**Grüneisen parameter, linear thermal expansion coefficient at 300 K and density of crystals with the rock-salt structure that contain selenium**

The table below lists the Grüneisen parameter, linear thermal expansion coefficient at 300 K and density of 6 crystals with the rock-salt structure that contain selenium, calculated with PBE in Quantum ESPRESSO.

| crystal | Grüneisen parameter at 300 K | linear thermal expansion at 300 K (×10⁻⁶/K) | density (g/cm³) |
|---|---|---|---|
| YSe | 2.032 | 14.39 | 5.811 |
| BaSe | 1.530 | 15.56 | 4.851 |
| SrSe | 1.499 | 15.67 | 4.447 |
| CaSe | 1.518 | 15.82 | 3.740 |
| MgSe | 1.801 | 18.51 | 4.104 |
| PbSe | 2.436 | 23.56 | 7.927 |

PbSe has the highest density, 7.927 g/cm³, and CaSe the lowest, 3.740 g/cm³. Crystals with a higher density mostly have a larger Grüneisen parameter as well.

MgSe and BaSe break the rule: BaSe has a higher density (4.851 g/cm³ against 4.104 g/cm³) and still a smaller Grüneisen parameter (1.530 against 1.801). Compare MgSe 4.104 g/cm³, CaSe 3.740 g/cm³, SrSe 4.447 g/cm³, BaSe 4.851 g/cm³: one element moves down its group, yet the density changes direction along the way.